Results for crystals of space group P1 that contain oxygen: calculated lattice parameter b, band gap and lattice parameter a

This table reports calculated lattice parameter b, band gap and lattice parameter a for 15 crystals of space group P1 that contain oxygen. All values come from PBEsol calculations performed in SIESTA 5.4.2.

| crystal | b (Å) | band gap (eV) | a (Å) |
|---|---|---|---|
| Mg2Zn5CdO8 | 6.61 | 1.12 | 5.25 |
| MgZnSn6O8 | 6.00 | 0.89 | 5.95 |
| Mg3ZnCd2O6 | 5.84 | 1.28 | 5.83 |
| MgZn3Cd2O6 | 5.80 | 0.53 | 5.78 |
| Mg2WMoH4O10 | 5.79 | 3.94 | 5.65 |
| Ta2SbAsO8 | 5.53 | 2.38 | 5.17 |
| LuScSiGeO7 | 5.44 | 4.41 | 4.80 |
| AlGa7C2O8 | 5.32 | 2.84 | 5.31 |
| Si3GeN4O2 | 5.29 | 4.26 | 4.91 |
| WMo3O12 | 5.25 | 1.59 | 5.13 |
| Al5Ga3C2O8 | 5.24 | 3.43 | 5.24 |
| Y2TaNbO8 | 5.18 | 2.60 | 5.15 |
| Hf3WO8 | 5.11 | 0.00 | 5.04 |
| Zr2HfTiO8 | 5.05 | 2.91 | 5.11 |
| HfW3O8 | 4.94 | 0.00 | 4.73 |

With a lattice parameter b of 6.61 Å, Mg2Zn5CdO8 stands at the top of the set. HfW3O8 stands at the bottom, with 4.94 Å. A positive relation between lattice parameter b and lattice parameter a is apparent. Crystals whose lattice parameter b is larger generally have a larger lattice parameter a, though not in every case. LuScSiGeO7 and Y2TaNbO8 go against this tendency. LuScSiGeO7 has the larger lattice parameter b of the two (5.44 Å against 5.18 Å). Yet its lattice parameter a is smaller: 4.80 Å against 5.15 Å. The comparison of Mg2Zn5CdO8 with MgZn3Cd2O6 gives a further exception. With 6.61 Å, the lattice parameter b of Mg2Zn5CdO8 is larger than the 5.80 Å of MgZn3Cd2O6, whereas the lattice parameter a of Mg2Zn5CdO8, at 5.25 Å, is smaller than that of MgZn3Cd2O6, at 5.78 Å. Taking separately the 4 crystals that contain zinc, one finds a mean lattice parameter b of 6.06 Å for them and of 5.29 Å for the rest. Band gaps calculated with PBEsol are usually smaller than measured ones.